Table of effective electron mass and band gap for crystals of space group I-4m2

Below are 12 crystals of space group I-4m2. Their effective electron mass and band gap come from calculations with LDA in SIESTA. The relaxation of the structures was done beforehand, with PBEsol. The mean atomic mass is fixed by the formula. The calculations do not change it.

```
crystal	electron mass (mₑ)	mean atomic mass (u)	band gap (eV)
ZrHfGe2O8	0.513	45.25	4.096
ScAl2N3	0.463	23.49	2.331
Al2BP3	0.329	26.28	0.733
SnSiO4	0.324	35.13	1.817
YSc2InN4	0.269	43.71	0.610
Al2InN3	0.217	35.13	1.937
Al3Ga2As4P	0.124	55.11	1.171
Al2InAs2P	0.106	58.27	1.205
Al2InAs3	0.069	65.59	0.969
Al2InSbAs2	0.065	73.40	0.638
Al3Ga2As4N	0.052	53.41	0.392
Al2InSb3	0.047	89.01	0.695
```

The band gap is largest for ZrHfGe2O8, at 4.096 eV. It is smallest for Al3Ga2As4N, at 0.392 eV. In most cases, a larger band gap goes with a larger effective electron mass. There may be exceptions. The trend does not hold for Al2InAs3 and YSc2InN4. Al2InAs3 has a band gap of 0.969 eV and YSc2InN4 one of 0.610 eV. Still, the effective electron mass of Al2InAs3 is smaller: 0.069 mₑ against 0.269 mₑ.

With LDA, the calculated band gap is usually smaller than the measured one. These results say nothing about whether the crystals can be made. Some of them exist only on paper.